## Mean nearest-neighbour distance and density of crystals of space group I4_1/amd that contain oxygen

Calculations with PET-OMAD-S in UPET yielded the mean nearest-neighbour distance and density of 18 crystals of space group I4_1/amd that contain oxygen, which are listed below. The values of the mean atomic mass derive from the formula of each crystal, not from the calculations.

```
crystal,mean atomic mass (u),mean nearest-neighbour distance (Å),density (g/cm³)
SiO2,20.0,1.7645,3.9
ScPO4,23.3,1.6489,3.7
NbBO4,28.0,1.5644,5.2
YPO4,30.6,1.6762,4.3
ZrTiO4,33.8,1.8473,4.6
YVO4,34.0,1.8038,4.3
YAsO4,38.0,1.8171,4.8
LaPO4,39.0,1.7027,4.7
CaCu2O2,39.8,1.9192,5.2
NbO2,41.6,2.0088,5.9
TaBO4,42.6,1.5650,8.0
HfSiO4,45.1,1.7107,7.0
CaWO4,48.0,1.8776,5.3
HfTiO4,48.4,1.8431,6.7
SrCu2O2,49.3,1.9493,5.8
BiVO4,54.0,1.8251,6.3
LuNbO4,55.3,1.9029,6.5
BaCu2O2,59.3,1.9803,6.1
```

In general, a higher density is accompanied by a higher mean atomic mass. An exception is TaBO4: its density (8.0 g/cm³) is higher than that of BaCu2O2 (6.1 g/cm³), yet its mean atomic mass (42.6 u) is lower than that of BaCu2O2 (59.3 u). Each atom of BaCu2O2 occupies more volume than in TaBO4 (16.14 Å³ against 8.83 Å³). This is the whole reason why BaCu2O2 is the less dense of the two despite its heavier atoms, since density is the mean atomic mass divided by the volume per atom. NbBO4 and YVO4 likewise do not follow the tendency. With 5.2 g/cm³, the density of NbBO4 is higher than the 4.3 g/cm³ of YVO4, but its mean atomic mass (28.0 u) is lower than that of YVO4 (34.0 u). The lower density of YVO4 relative to NbBO4, despite its heavier atoms, follows from its larger volume per atom: 13.13 Å³ for YVO4 and 8.85 Å³ for NbBO4. Density being the ratio of mean atomic mass to volume per atom, no further explanation is needed. Although NbBO4 and CaWO4 have nearly the same density (5.2 g/cm³ and 5.3 g/cm³), their mean atomic mass differs markedly (28.0 u and 48.0 u).